Below are 12 crystals with the cubic perovskite structure. For each one, the table gives band gap, density and lattice parameter a. The values come from revPBE calculations in GPAW 26.7.0.

\begin{tabular}{lrrr}
\hline
crystal & band gap (eV) & density (g/cm³) & a (Å) \\
\hline
BaNbO3 & 0.0 & 6.5 & 4.14 \\
BaRuO3 & 0.0 & 7.0 & 4.07 \\
BaSnO3 & 0.3 & 6.8 & 4.20 \\
MgZrO3 & 0.8 & 3.9 & 4.11 \\
SnPbO3 & 1.0 & 8.7 & 4.14 \\
TlPbI3 & 1.6 & 4.9 & 6.46 \\
CsPbI3 & 1.6 & 4.3 & 6.52 \\
PbTiO3 & 1.7 & 7.9 & 3.99 \\
BaTiO3 & 1.7 & 5.8 & 4.05 \\
PbZrO3 & 2.3 & 7.8 & 4.20 \\
BaZrO3 & 3.1 & 6.0 & 4.25 \\
CaZrO3 & 3.3 & 4.2 & 4.15 \\
\hline
\end{tabular}

BaNbO3 and PbZrO3 have nearly the same lattice parameter a: 4.14 Å and 4.20 Å. Their band gap differs clearly: 0.0 eV against 2.3 eV. Sorting by lattice parameter a gives no clear order in band gap. The two look unrelated in this set. Consider the 4 crystals that contain zirconium. On average their band gap is 2.4 eV. The remaining crystals average 1.0 eV.